We begin with a table of 8 sheets that contain selenium, giving the ionisation energy, minimum direct gap and electron affinity of each as calculated with r2SCAN in the unnamed program. It should be borne in mind that the atomic positions and cell shapes come from a prior relaxation with PBE+D3(BJ).

```
crystal	form	ionisation energy (eV)	minimum direct gap (eV)	electron affinity (eV)
In2SeS	2 layers	6.23	1.68	4.6
HfSe2	3 layers	6.18	1.25	5.6
PtSe2	single layer	5.96	1.81	4.4
GeSeS	single layer	5.95	0.37	5.8
Hf2Se3S	2 layers	5.90	0.86	5.1
TiPtSnSe6	2 layers	5.64	0.76	5.0
ZrSe3	2 layers	5.46	0.61	5.3
Sb2TeSeS	3 layers	5.38	0.68	4.7
```

The largest minimum direct gap in the table belongs to PtSe2, at 1.81 eV, and the smallest to GeSeS, at 0.37 eV. As a general tendency, where the electron affinity is larger, the minimum direct gap is smaller. This does not hold for every pair. Although the electron affinity of HfSe2 (5.6 eV) is larger than that of Sb2TeSeS (4.7 eV), the minimum direct gap of HfSe2 is larger: 1.25 eV against 0.68 eV.